A table of density of states near the Fermi level, work function and maximum atomic spin moment for films that contain nickel

Below are calculated values of the density of states near the Fermi level, work function and maximum atomic spin moment for 13 films that contain nickel, obtained with revPBE in SIESTA 5.4.2. Each structure was first relaxed with PBEsol, and these calculations started from the result.

```
crystal,crystal structure,film,DOS within 0.2 eV of the Fermi level (states/eV per atom),work function (eV),max. spin moment of an atom (μB)
CrNi3(100),I4/mmm,5.2 Å,1.47,4.2,3.2
CoNiPd(11-20),P3m1,5.2 Å,1.16,4.1,2.0
NiCu(100),C2/m,16.2 Å,1.09,4.9,0.4
Fe3Ni(111),Cu3Au type,6.1 Å,1.07,4.6,2.7
MnCoNiPd(110),Pmm2,4.2 Å,1.04,4.5,3.9
Fe4Ni(100),C2/m,5.7 Å,0.99,3.6,3.0
FeCoNi(100),I4mm,6.1 Å,0.96,3.8,3.0
Fe2Co3Ni3(111),–,"8 Å, Co at the surface",0.93,4.6,2.8
FeNi3(111),–,"8 Å, Ni at the surface",0.78,4.6,3.0
Fe2Ni3Pt3(111),–,"8 Å, Pt at the surface",0.72,5.1,3.0
Mn2CoNiP2(010),P2_1/m,3.4 Å,0.66,4.2,3.2
MnNi(110),CsCl type,4.1 Å,0.60,4.1,3.9
VNi2Si3(111),–,"12 Å, V at the surface",0.58,3.2,1.6
```

No consistent trend links the maximum atomic spin moment to the density of states near the Fermi level in these data. Averaged over the 3 crystals that contain manganese, the maximum atomic spin moment is 3.7 μB, whereas the remaining crystals average 2.5 μB.